Table of lattice parameter a, birefringence, electronic permittivity and elastic constant C11: crystals of space group R-3c that contain oxygen

Below are calculated values of the lattice parameter a, birefringence, electronic permittivity and elastic constant C11 for 6 crystals of space group R-3c that contain oxygen. The method throughout was r2SCAN, run in the unnamed plane-wave code.

| crystal | a (Å) | birefringence, extraordinary less ordinary index | electronic relative permittivity | C11 (GPa) |
|---|---|---|---|---|
| AlBO3 | 4.46 | -0.0728 | 3.04 | 535 |
| Al2O3 | 4.76 | -0.0089 | 3.06 | 500 |
| Ga2O3 | 4.98 | -0.0293 | 4.00 | 412 |
| ScGaO3 | 5.26 | -0.1345 | 4.52 | 323 |
| Y2O3 | 5.78 | -0.0516 | 3.86 | 271 |
| CdCO3 | 4.94 | -0.2209 | 3.13 | 194 |

Of the crystals listed, AlBO3 has the highest elastic constant C11, at 535 GPa, whilst CdCO3 has the lowest, at 194 GPa. Taken across the table, the crystals with the higher elastic constant C11 mostly show the smaller lattice parameter a. ScGaO3 goes against this: its elastic constant C11 is higher than that of CdCO3 (323 GPa against 194 GPa), yet its lattice parameter a is larger (5.26 Å against 4.94 Å).